The defect formation energy and maximum shift of a host atom of fluorine interstitials in crystals that contain arsenic, as calculated

The table below gives the defect formation energy and maximum shift of a host atom of 12 fluorine interstitials in crystals that contain arsenic, as calculated with PET-MAD-S 1.6 in UPET.

```
crystal	crystal structure	defect	defect formation energy (eV)	max. shift of a host atom (Å)
SrAgAs	P6_3/mmc	F interstitial, cell of 25 atoms	-3.896	0.745
Al8Sb4As3P	C2	F interstitial, cell of 33 atoms	-3.260	0.354
Al5InAs6	P-3m1	F interstitial, cell of 37 atoms	-2.799	2.029
GaAlAs2	R3m	F interstitial, cell of 29 atoms	-2.736	0.276
In4AsN3	P-43m	F interstitial, cell of 33 atoms	-2.711	0.079
Al5GaAs5P	Pm	F interstitial, cell of 25 atoms	-2.646	0.300
In4As3P	Pmm2	F interstitial, cell of 33 atoms	-2.496	0.190
Ga2InAs3	P3m1	F interstitial, cell of 25 atoms	-2.408	0.178
AlGa5As3P3	Pm	F interstitial, cell of 25 atoms	-2.404	0.289
Ga2SbAs	P-4m2	F interstitial, cell of 33 atoms	-2.005	0.105
GaB2As3	P3m1	F interstitial, cell of 37 atoms	-1.997	0.081
GaAs	I-4m2	F interstitial, +1% biaxial strain in the (001) plane, cell of 33 atoms	-1.362	0.069
```

Of all crystals listed, the F interstitial in Al5InAs6 has the largest maximum shift of a host atom, at 2.029 Å, and the F interstitial in GaAs the smallest, at 0.069 Å. A tendency can be seen for the defect formation energy to be lower where the maximum shift of a host atom is larger.

An exception is seen with the F interstitial in AlGa5As3P3 and the F interstitial in In4AsN3: the F interstitial in AlGa5As3P3 has the larger maximum shift of a host atom (0.289 Å against 0.079 Å), yet its defect formation energy (-2.404 eV) is higher than that of the F interstitial in In4AsN3 (-2.711 eV). A mean maximum shift of a host atom of 0.185 Å is found for the 7 crystals that contain gallium, compared with 0.679 Å for the rest. The defects are taken as neutral, and their energies refer to atoms exchanged with the pure elements.